For 16 crystals with the cubic perovskite structure, the longitudinal speed of sound, lattice parameter a and density were calculated with SevenNet-0, using SevenNet, and are collected in the following table.

```
crystal  longitudinal speed of sound (km/s)   a (Å)  density (g/cm³)
KMgF3                                 6.494  4.0545             3.00
KMnF3                                 5.274  4.2635             3.24
CsBaH3                                2.775  5.1039             3.41
NaNiF3                                5.737  3.9972             3.61
RbMnH3                                4.474  3.9887             3.75
NaAgF3                                4.141  4.3458             3.80
KNiF3                                 5.473  4.0727             3.80
KPdF3                                 4.537  4.3129             4.19
CsCdBr3                               2.957  5.6167             4.55
RbNiF3                                4.926  4.1380             4.71
CsCdF3                                4.014  4.5680             5.27
CsNiF3                                4.708  4.2427             5.41
BaCuF3                                3.974  4.2582             5.55
SrHfO3                                6.353  4.1412             7.34
BaTaO3                                5.647  4.1386             8.58
TaCdO3                                5.195  4.0186             8.73
```

The longitudinal speed of sound is highest for KMgF3 (6.494 km/s) and lowest for CsBaH3 (2.775 km/s). A tendency can be seen for the lattice parameter a to be smaller where the longitudinal speed of sound is higher. An exception is seen with SrHfO3 and RbMnH3: SrHfO3 has the higher longitudinal speed of sound (6.353 km/s against 4.474 km/s), yet its lattice parameter a (4.1412 Å) is larger than that of RbMnH3 (3.9887 Å). A mean longitudinal speed of sound of 3.614 km/s is found for the 4 crystals that contain caesium, compared with 5.185 km/s for the rest. When one element is exchanged for heavier members of the same group, as in NaNiF3 5.737 km/s, KNiF3 5.473 km/s, RbNiF3 4.926 km/s, CsNiF3 4.708 km/s, the longitudinal speed of sound falls at each step.